### Crystals of space group C2/m: calculated degree of spin polarisation near the Fermi level, density of states near the Fermi level and net spin moment per atom

The degree of spin polarisation near the Fermi level, density of states near the Fermi level and net spin moment per atom in this table belong to 9 crystals of space group C2/m and result from calculations with PBE in CP2K 2026.2. Note the difference in origin: the calculations give the other values, while the formula gives the mean atomic mass.

| crystal | degree of spin polarisation (%) | DOS within 0.2 eV of the Fermi level (states/eV per atom) | net moment per atom (μB) | mean atomic mass (u) |
|---|---|---|---|---|
| MnPd | 26.7 | 0.430 | 2.184 | 80.7 |
| Cr3Te4 | 97.3 | 0.309 | 1.429 | 95.2 |
| CoPd | 77.3 | 1.143 | 1.130 | 82.7 |
| Co2RhRu | 16.0 | 1.509 | 0.866 | 80.5 |
| CoCu | 64.6 | 0.943 | 0.834 | 61.2 |
| Cr2GaAuO4 | 34.1 | 0.149 | 0.728 | 54.3 |
| NbCr3C4 | 39.5 | 0.492 | 0.631 | 37.1 |
| Ni3Pt | 74.7 | 1.511 | 0.617 | 92.8 |
| Al5Co2Ir3 | 54.9 | 0.353 | 0.058 | 82.9 |

The density of states near the Fermi level and the net spin moment per atom show no clear relation in this table.